## Comparing density of states near the Fermi level, work function and net spin moment per atom across films with (110) faces

We use VASP 6.6.1 with PBEsol to calculate the density of states near the Fermi level, work function and net spin moment per atom of 9 films with (110) faces. The table shows the results.

```
crystal,crystal structure,film,DOS within 0.2 eV of the Fermi level (states/eV per atom),work function (eV),net moment per atom (μB)
FeCoNi(110),I4mm,5.2 Å,1.240,4.83,1.7
MnFe2Co(110),P4mm,3.9 Å,1.208,4.69,2.6
Mn3Cd2Te5(110),–,"10 Å, Cd at the surface",0.554,3.93,1.3
NiPt(110),–,"8 Å, Pt at the surface",1.647,5.40,0.5
Co2Ni(110),I4/mmm,8.6 Å,1.309,4.87,1.4
Fe5Co2Ni3(110),P2/m,6.4 Å,1.029,4.56,1.9
CoNiPt2(110),Pmmm,4.3 Å,1.566,5.40,0.9
AlCo2Cu2(110),Imm2,6.2 Å,0.792,4.83,0.6
MnAlFe2(110),Heusler,4.0 Å,1.382,4.73,0.8
```

For the work function, we find a mean of 4.45 eV among the 3 crystals that contain manganese and a mean of 4.98 eV among the others. As a rule, the table shows a larger work function for crystals whose density of states near the Fermi level is higher. Compared with AlCo2Cu2(110), MnFe2Co(110) goes against the trend. It has a higher density of states near the Fermi level, 1.208 states/eV per atom instead of 0.792 states/eV per atom, and still its work function of 4.69 eV is smaller than the 4.83 eV of AlCo2Cu2(110).